### Data brief: density, mean nearest-neighbour distance and band gap of crystals of space group Cm that contain oxygen

The table lists the density, mean nearest-neighbour distance and band gap of 9 crystals of space group Cm that contain oxygen, calculated with r2SCAN in VASP. The mean atomic masses were derived from the formulas alone.

| crystal | density (g/cm³) | mean nearest-neighbour distance (Å) | band gap (eV) | mean atomic mass (u) |
|---|---|---|---|---|
| ScGa3O6 | 5.46 | 1.9224 | 3.5 | 35.0 |
| Ta3NbO10 | 6.81 | 1.9316 | 2.4 | 56.8 |
| Ti3N2O3 | 3.99 | 1.9364 | 2.0 | 27.5 |
| AlIn3O6 | 6.38 | 1.9928 | 1.7 | 46.7 |
| MgCd2O3 | 5.55 | 2.0624 | 0.9 | 49.5 |
| TaNbW2S5O3 | 7.27 | 2.1545 | 0.0 | 70.8 |
| HfTi2NbO8 | 5.25 | 1.9055 | 0.0 | 41.3 |
| Hf5SN5O | 10.83 | 2.1929 | 0.0 | 84.2 |
| Al4B2O | 2.28 | 1.8717 | 0.0 | 20.8 |

Where the density was higher, the mean nearest-neighbour distance was usually larger too. Against this, ScGa3O6 had a higher density than Ti3N2O3 (5.46 g/cm³ and 3.99 g/cm³), while its mean nearest-neighbour distance was smaller (1.9224 Å and 1.9364 Å). A further departure was recorded for Ta3NbO10 relative to MgCd2O3. Its density was higher (6.81 g/cm³ against 5.55 g/cm³), and its mean nearest-neighbour distance was nevertheless smaller (1.9316 Å against 2.0624 Å). The mean nearest-neighbour distance was largest for Hf5SN5O, with 2.1929 Å, and smallest for Al4B2O, with 1.8717 Å.